## Net spin moment per atom, Fermi velocity, degree of spin polarisation near the Fermi level and density of states near the Fermi level of crystals of three elements

The net spin moment per atom, Fermi velocity, degree of spin polarisation near the Fermi level and density of states near the Fermi level of 10 crystals of three elements are collected here. Each value is the result of a calculation with PBE in ABINIT 10.8.3. The crystal structures were relaxed beforehand with PBEsol.

```
crystal	structure	net moment per atom (μB)	mean Fermi velocity (×10⁵ m/s)	degree of spin polarisation (%)	DOS within 0.2 eV of the Fermi level (states/eV per atom)
ZnCrTe2	R-3m	0.9	4.4	12.1	0.44
CaFeO2	P4/mmm	0.7	3.7	59.0	0.44
Al2CoRh	P4/mmm	0.1	3.7	25.2	0.35
MnFeTe2	P-3m1	1.2	3.4	14.6	0.55
ZrVN2	P-3m1	0.2	2.9	13.1	0.61
CsVO2	P4/mmm	0.6	2.4	68.3	0.88
VSiC2	P3m1	0.1	2.3	10.2	0.56
KVO2	P4/mmm	0.5	2.0	100.0	0.58
VPtSi	half-Heusler	0.3	1.7	96.9	0.79
VNiSi	half-Heusler	0.3	1.4	79.2	1.32
```

- ZnCrTe2 has the highest Fermi velocity in the table, 4.4 ×10⁵ m/s. The lowest Fermi velocity belongs to VNiSi, at 1.4 ×10⁵ m/s.
- Crystals with a higher density of states near the Fermi level tend to have a lower Fermi velocity.
- ZrVN2 and VSiC2 go against this. Although ZrVN2 has the higher density of states near the Fermi level of the two (0.61 states/eV per atom and 0.56 states/eV per atom), its Fermi velocity of 2.9 ×10⁵ m/s is higher than the 2.3 ×10⁵ m/s of VSiC2.
- The tendency also fails for CsVO2 and KVO2. With 0.88 states/eV per atom against 0.58 states/eV per atom, CsVO2 has the higher density of states near the Fermi level, but its Fermi velocity is higher: 2.4 ×10⁵ m/s compared with 2.0 ×10⁵ m/s for KVO2.
- The 6 crystals that contain vanadium have a mean Fermi velocity of 2.1 ×10⁵ m/s. For the others, the mean is 3.8 ×10⁵ m/s.